### Crystals of space group P2/m: calculated longitudinal speed of sound and Young's modulus

For 12 crystals of space group P2/m, the longitudinal speed of sound and Young's modulus were calculated with EAM, using LAMMPS, and are summarised in the table.

| crystal | longitudinal speed of sound (km/s) | Young's modulus (GPa) |
|---|---|---|
| WMo3 | 6.118 | 345 |
| NiMo3 | 5.670 | 237 |
| Co3Ni4Cu | 5.554 | 197 |
| Co2NiCu | 5.402 | 181 |
| Co3Ni2Cu3 | 5.313 | 181 |
| Co3Ni4Pd | 5.269 | 172 |
| FeCoNiPd | 4.874 | 140 |
| Fe4Ni5Pt | 4.731 | 151 |
| Ta7W | 4.240 | 202 |
| NiCu2Au | 3.507 | 78 |
| Ag2Au2Pt | 3.494 | 102 |
| Ni2Cu3Au3 | 3.377 | 85 |

A higher Young's modulus mostly goes with a higher longitudinal speed of sound. An exception is seen for Ta7W and Co3Ni4Pd: Ta7W has the higher Young's modulus of the two (202 GPa against 172 GPa), yet its longitudinal speed of sound is lower (4.240 km/s against 5.269 km/s). Averaged over the 3 crystals that contain gold, the Young's modulus is 88 GPa. For the remaining crystals the average is 201 GPa.